Here are 19 crystals that contain selenium with their density and volume per atom. The values come from PET-OMAD-S calculations run in UPET. The mean atomic mass is simply taken from each formula and isn't part of the calculated results.

```
crystal             mean atomic mass (u)  density (g/cm³)  volume per atom (Å³)
Mg6Te3SeS2 (P-62m)                 55.98              4.2                22.062
Cd4As2Se (P-6m2)                   96.92              5.6                28.840
Pb4Se3S (Pm-3m)                   137.22              8.2                27.782
Ag2SiSe3 (Cmc2_1)                  80.12              5.6                23.910
LaSeF (P6_3/mmc)                   78.96              6.2                21.289
AlGaAg2Se2S2 (P-4)                 66.81              4.9                22.429
Ba5Se4S (Immm)                    103.46              5.0                34.618
Zn4Se3S (P-43m)                    66.31              5.1                21.543
LaSe (rock salt)                  108.94              6.6                27.272
Hg2TeSe (I-42d)                   151.94              8.0                31.646
Mg4TeSe2S (P2/m)                   51.85              4.1                20.924
SnPb3Se4 (Pmm2)                   132.02              7.8                27.989
Sc4Te3Se3 (Pm)                     79.95              5.8                23.054
MgHg2SeS2 (I-4m2)                  94.76              6.2                25.378
BaZrSe3 (Pnma)                     93.09              5.8                26.593
Mg2GeSe2O2 (Cm)                    44.45              3.7                19.988
TlSe (P6_3/mmc)                   141.68              7.3                32.153
CuAsSe2 (P-4m2)                    74.10              5.5                22.260
Sc2Se3 (Pnma)                      65.37              5.3                20.391
```

As a rule, though with exceptions, the mean atomic mass is higher where the volume per atom is larger. This does not hold for Ba5Se4S and Pb4Se3S, though: the volume per atom of Ba5Se4S is larger (34.618 Å³ compared with 27.782 Å³), yet its mean atomic mass is lower than that of Pb4Se3S (103.46 u compared with 137.22 u). Calculations like these don't tell us whether all of these crystals can actually be made. Some of them exist only on paper.